**Calculated mean nearest-neighbour distance and maximum atomic spin moment of crystals that contain nickel**

Listed here are mean nearest-neighbour distance and maximum atomic spin moment for 12 crystals that contain nickel. The values were obtained from calculations with PBE in VASP 6.6.1.

| crystal | structure | mean nearest-neighbour distance (Å) | max. spin moment of an atom (μB) |
|---|---|---|---|
| Fe2NiPt | Pmmm | 2.52 | 2.76 |
| Al5CoNi2PtRu | Amm2 | 2.52 | 0.75 |
| Fe4CoNi2Pd | P4/mmm | 2.50 | 2.82 |
| CoNi2Cu3 | Pmmm | 2.49 | 1.74 |
| EuGaNi2Si | I4mm | 2.49 | 6.44 |
| Fe8Co5Ni3 | P2/m | 2.46 | 2.75 |
| RbNiF3 | P6_3/mmc | 2.24 | 1.65 |
| CdNiO2 | R-3m | 2.20 | 1.50 |
| Ba2NiWO6 | Fm-3m | 2.15 | 1.60 |
| MnNiO2 | P2/m | 2.15 | 4.22 |
| FeNiO3 | R32 | 1.92 | 1.91 |
| Nb2NiSnO8 | C2/m | 1.88 | 1.58 |

No consistent tendency links the maximum atomic spin moment to the mean nearest-neighbour distance among the listed crystals. For Fe4CoNi2Pd and EuGaNi2Si, the values of mean nearest-neighbour distance lie close together (2.50 Å, 2.49 Å), whereas those of maximum atomic spin moment do not (2.82 μB, 6.44 μB).

It is not shown by these calculations whether all of the crystals can be made. Some are known only on paper.